Table of band gaps for crystals of three elements

The table below lists the band gaps of 13 crystals of three elements, as calculated with PBEsol+D3(BJ) in Quantum ESPRESSO. These calculations start from structures relaxed with a different method, PBE. The mean atomic mass listed for each crystal is fixed by its formula rather than computed.

```
crystal,structure,mean atomic mass (u),band gap (eV)
Cd5Pb3Te8,Cm,137.8,0.91
AlGa2N3,Imm2,34.7,2.23
AlSb2As3,I-4m2,82.5,0.00
AlGa2P3,Imm2,43.2,1.54
Ca3PCl3,Pm-3m,36.8,1.77
Cd5Hg3Te8,Cm,136.5,0.00
BC2N,P222_1,12.2,1.97
AlGa2Sb3,Imm2,88.6,0.15
GaAl3As4,P-43m,56.3,0.93
Ca3PI3,Pm-3m,76.0,1.28
AlGa2As3,Imm2,65.2,0.61
GaInSb2,Pmn2_1,107.0,0.00
CsCuCl3,P6_3/mmc,60.6,0.00
```

Descending the group for the exchanged element (AlGa2N3 2.23 eV, AlGa2P3 1.54 eV, AlGa2As3 0.61 eV, AlGa2Sb3 0.15 eV), each step lowers the band gap. An inverse relation between mean atomic mass and band gap is observed: a higher mean atomic mass mostly goes with a smaller band gap.

A counterexample is Cd5Pb3Te8, whose mean atomic mass (137.8 u) is higher than that of CsCuCl3 (60.6 u) but whose band gap (0.91 eV) is larger than the value for CsCuCl3 (0.00 eV). Cd5Pb3Te8 and Cd5Hg3Te8 have nearly the same mean atomic mass (137.8 u and 136.5 u) but clearly different band gaps (0.91 eV and 0.00 eV).